**Substitution energy, maximum gap near the Fermi level and maximum atomic spin moment across arsenic-doped crystals**

What this table holds is the substitution energy, maximum gap near the Fermi level and maximum atomic spin moment of 9 arsenic-doped crystals. None of it is measured: every value comes from HSE06 calculations run in the unnamed plane-wave code.

```
crystal  crystal structure                      defect  substitution energy (eV)  max. gap near the Fermi level (eV)  max. spin moment of an atom (μB)
MgTe                   R3m  As-doped, cell of 42 atoms                     2.318                               2.081                             0.419
ZrSiO4            I4_1/amd  As-doped, cell of 48 atoms                     9.299                               2.109                             0.335
Ca2SnO4               Pbam  As-doped, cell of 28 atoms                     6.410                               1.197                             0.492
TiO2              I4_1/amd  As-doped, cell of 30 atoms                     7.711                               1.621                             0.419
ZnAl2O4             spinel  As-doped, cell of 28 atoms                     5.382                               1.843                             0.284
BiFeO3                 R3c  As-doped, cell of 40 atoms                     2.991                               2.094                             4.088
Ga2S3                 P6_1  As-doped, cell of 30 atoms                     1.956                               1.307                             0.386
PbTiO3                P4mm  As-doped, cell of 30 atoms                     6.054                               1.494                             0.330
ZnGa2S4              P-42m  As-doped, cell of 28 atoms                     2.006                               1.549                             0.424
```

Of all the crystals here, the maximum atomic spin moment is largest for As-doped BiFeO3 (4.088 μB) and smallest for As-doped ZnAl2O4 (0.284 μB). Sorting by substitution energy leaves the maximum atomic spin moments scattered, so for this set there is no clear link between them.

All the defects are neutral, with energies taken for atoms exchanged with the pure elements.